Calculated surface energy and mean nearest-neighbour distance for films with (100) faces that contain arsenic

Let's start with the table. It has 11 films with (100) faces that contain arsenic, and the surface energy and mean nearest-neighbour distance for each come from calculations with PET-MAD-S 1.6 in UPET.

| crystal | crystal structure | film | surface energy (J/m²) | mean nearest-neighbour distance (Å) |
|---|---|---|---|---|
| NiRhAs(100) | P4/nmm | 5.3 Å | 1.6 | 2.3658 |
| Ru2AsP(100) | Pmn2_1 | 8.0 Å | 1.5 | 2.3336 |
| Al2InAs2P(100) | I-4m2 | 6.1 Å | 0.8 | 2.4415 |
| Ga3AsP2(100) | I-4m2 | 7.7 Å | 0.8 | 2.3544 |
| AlGa4As5(100) | Imm2 | 6.0 Å | 0.8 | 2.4383 |
| Al2SbAs(100) | P-4m2 | 10.6 Å | 0.7 | 2.5274 |
| AlIn2As3(100) | I-4m2 | 8.5 Å | 0.6 | 2.5358 |
| AlGa2Sb2As(100) | Imm2 | 8.5 Å | 0.6 | 2.5473 |
| Al2InAs3(100) | I-4m2 | 4.1 Å | 0.6 | 2.4312 |
| In3AsP2(100) | I4/mmm | 3.9 Å | 0.5 | 2.5427 |
| K2PdAs2(100) | Cmcm | 13.2 Å | 0.3 | 2.7908 |

Now compare mean nearest-neighbour distance with surface energy: crystals with a larger mean nearest-neighbour distance mostly have a lower surface energy. Not every crystal fits, though. Al2InAs2P(100) has a mean nearest-neighbour distance of 2.4415 Å against 2.4312 Å for Al2InAs3(100), but its surface energy, at 0.8 J/m², is higher than the 0.6 J/m² of Al2InAs3(100). For surface energy, the two ends are NiRhAs(100) at 1.6 J/m² and K2PdAs2(100) at 0.3 J/m².